# Memo on distance to the site's neighbours and density of states near the Fermi level of point defects in crystals that contain gallium

For 13 point defects in crystals that contain gallium I calculated the distance to the site's neighbours and density of states near the Fermi level with r2SCAN in the unnamed plane-wave code. The results are in the table that follows.

```
crystal      crystal structure                                           defect  mean distance to neighbours (Å)  DOS within 0.4 eV of the Fermi level (states/eV per atom)
Ga2In2Sb3As                R3m                       Zn-doped, cell of 32 atoms                             2.61                                                      0.114
Ti2GaC                P6_3/mmc                                         12.5% Si                             2.31                                                      0.395
Ga3Pt2                   P-3m1                                          3.7% Cd                             2.73                                                      0.220
Ca3Ga8                    Immm                       Pb-doped, cell of 33 atoms                             2.65                                                      0.281
MnGa4                    Im-3m                       Cu-doped, cell of 30 atoms                             2.48                                                      0.246
Al3GaIn2As6               C2/m                       Cd-doped, cell of 36 atoms                             2.91                                                      0.343
GaMo2C                P6_3/mmc                       Ge-doped, cell of 32 atoms                             2.89                                                      0.546
La3Ga2In3Tl                 P3                       Pb-doped, cell of 27 atoms                             3.29                                                      0.531
GaCuS2                      Cm  25% Mg, −1% biaxial strain in the (10-10) plane                             2.43                                                      0.184
Al5GaAs3N3                P3m1                                           20% Hg                             2.24                                                      0.161
GaInTe2                 P4/mmm                                           25% Pb                             3.13                                                      0.401
GaTe                 rock salt                       Se-doped, cell of 32 atoms                             2.83                                                      0.370
Zr5Ga3O               P6_3/mcm                       Pb-doped, cell of 36 atoms                             2.83                                                      0.561
```

In general, a larger distance to the site's neighbours goes with a higher density of states near the Fermi level in this set, with some exceptions. An example against the trend: Ga3Pt2 with 3.7% Cd has a larger distance to the site's neighbours than Ti2GaC with 12.5% Si, 2.73 Å compared with 2.31 Å, and still a lower density of states near the Fermi level, 0.220 states/eV per atom compared with 0.395 states/eV per atom. Mean density of states near the Fermi level: 0.206 states/eV per atom for the 3 crystals that contain arsenic, 0.373 states/eV per atom for the others.